## Silver-doped crystals, with calculated substitution energy, distance to the site's neighbours and change in volume per atom

For 14 silver-doped crystals, the substitution energy, distance to the site's neighbours and change in volume per atom were calculated with PBE in VASP and collected in the table below.

```
crystal     crystal structure                                                                defect  substitution energy (eV)  mean distance to neighbours (Å)  change in volume (%)
Si3GeO8                  Cmmm                                            Ag-doped, cell of 24 atoms                      10.1                             2.01                   6.9
Al3NiCu                  P3m1                                            Ag-doped, cell of 30 atoms                       2.0                             2.68                   2.4
Mg3ZnO4                 Pm-3m                                            Ag-doped, cell of 32 atoms                       3.5                             2.27                   2.2
Cu                        fcc                                            Ag-doped, cell of 27 atoms                       0.4                             2.63                   1.9
RbHfCuN2                P-4m2                                            Ag-doped, cell of 30 atoms                       1.4                             2.27                   1.8
Mg3Zn2CdO6               P3m1                                            Ag-doped, cell of 36 atoms                       6.2                             2.25                   1.6
Mg2ZnS3                  Immm                                            Ag-doped, cell of 30 atoms                       1.6                             2.68                   1.5
Co3RhSi4                   R3  Ag-doped, +1.6% biaxial strain in the (0001) plane, cell of 32 atoms                       3.2                             2.66                   0.9
AlRu                CsCl type                                            Ag-doped, cell of 32 atoms                       0.6                             2.70                   0.8
HfPtSi                   Pnma                                            Ag-doped, cell of 24 atoms                       2.3                             2.56                   0.7
Au                        fcc                                            Ag-doped, cell of 27 atoms                      −0.2                             2.93                  −0.1
ZrCd2             cubic Laves                                            Ag-doped, cell of 24 atoms                       0.1                             2.79                  −0.5
SnPb5Se6                 P2/m                                            Ag-doped, cell of 24 atoms                       1.4                             2.95                  −3.2
Ca2Sn                    Pnma                                            Ag-doped, cell of 24 atoms                       0.8                             3.09                  −3.6
```

Ag-doped Si3GeO8 showed the largest change in volume per atom in the table (6.9 %), while the smallest change in volume per atom, −3.6 %, was found for Ag-doped Ca2Sn. The crystals with the larger distance to the site's neighbours generally had the smaller change in volume per atom. Not every crystal followed this tendency. Ag-doped Al3NiCu, with a distance to the site's neighbours of 2.68 Å, had a larger distance to the site's neighbours than Ag-doped Mg3Zn2CdO6 (2.25 Å), yet its change in volume per atom of 2.4 % was larger than the 1.6 % of Ag-doped Mg3Zn2CdO6. For the 3 crystals that contain oxygen, the mean change in volume per atom came to 3.6 %. The remaining crystals averaged 0.2 %.

Each defect was neutral, and its energy was referred to atoms exchanged with the pure elements.